# Computed maximum shift of a host atom and outward shift of the neighbours of carbon vacancies

Each row is one of 8 carbon vacancies. The columns hold maximum shift of a host atom and outward shift of the neighbours. The values come from PET-MAD-S 1.6 calculations run in UPET.

| crystal | crystal structure | defect | max. shift of a host atom (Å) | mean outward shift of neighbours (Å) |
|---|---|---|---|---|
| Zr2Hf2C3 | R3m | C vacancy (site 3 of 3), cell of 27 atoms | 0.201 | 0.09 |
| Zr3MoC4 | R-3m | C vacancy (next to 6 Zr), cell of 31 atoms | 0.193 | 0.09 |
| SiC | R3m | C vacancy (site 2 of 5), cell of 39 atoms | 0.120 | 0.06 |
| Ta3NbC4 | I4/mmm | C vacancy (next to 1 Nb and 5 Ta), cell of 31 atoms | 0.076 | 0.03 |
| MoSiC2 | R3m | C vacancy (4-fold site), cell of 27 atoms | 0.580 | 0.02 |
| TaC | I4/mmm | C vacancy, −1.6% biaxial strain in the (001) plane, cell of 31 atoms | 0.018 | 0.00 |
| NbSiC2 | P6_3mc | C vacancy (next to 1 Nb and 3 Si), cell of 31 atoms | 0.328 | -0.08 |
| Ta3NbSi4C8 | P3m1 | C vacancy (site 1 of 8), cell of 47 atoms | 0.188 | -0.17 |

The outward shifts of the neighbours and the maximum shifts of a host atom in this table are not clearly related. The 3 crystals that contain niobium have a mean outward shift of the neighbours of -0.07 Å. The others have a mean of 0.05 Å.